Each row is one of 8 crystals that contain oxygen. The columns hold the electronic permittivity, volume per atom, effective electron mass and elastic constant C12. We calculated them in VASP with PBEsol.

| crystal | structure | electronic relative permittivity | volume per atom (Å³) | electron mass (mₑ) | C12 (GPa) |
|---|---|---|---|---|---|
| MgIn2O4 | spinel | 3.99 | 12.8 | 0.249 | 112 |
| Mg3CdO4 | Pm-3m | 3.95 | 10.6 | 0.253 | 103 |
| Ca2AlSbO6 | Fm-3m | 3.88 | 11.2 | 0.331 | 104 |
| HfZnO3 | R-3 | 4.69 | 11.4 | 0.395 | 171 |
| CaZrO3 | cubic perovskite | 4.69 | 13.8 | 0.502 | 73 |
| RbNaI2O8 | R-3m | 2.78 | 17.5 | 0.588 | 8 |
| AgReO4 | I4_1/a | 5.33 | 13.5 | 0.934 | 29 |
| CsNO3 | R3m | 2.26 | 20.5 | 2.561 | 13 |

The elastic constant C12 and the effective electron mass mostly move in opposite directions here. Where the elastic constant C12 is higher, the effective electron mass is usually smaller. HfZnO3 and Mg3CdO4 break the pattern. HfZnO3 has the higher elastic constant C12, at 171 GPa against 103 GPa. Its effective electron mass, 0.395 mₑ, is larger than the 0.253 mₑ of Mg3CdO4. Of all crystals here, HfZnO3 has the highest elastic constant C12: 171 GPa. RbNaI2O8 has the lowest elastic constant C12: 8 GPa.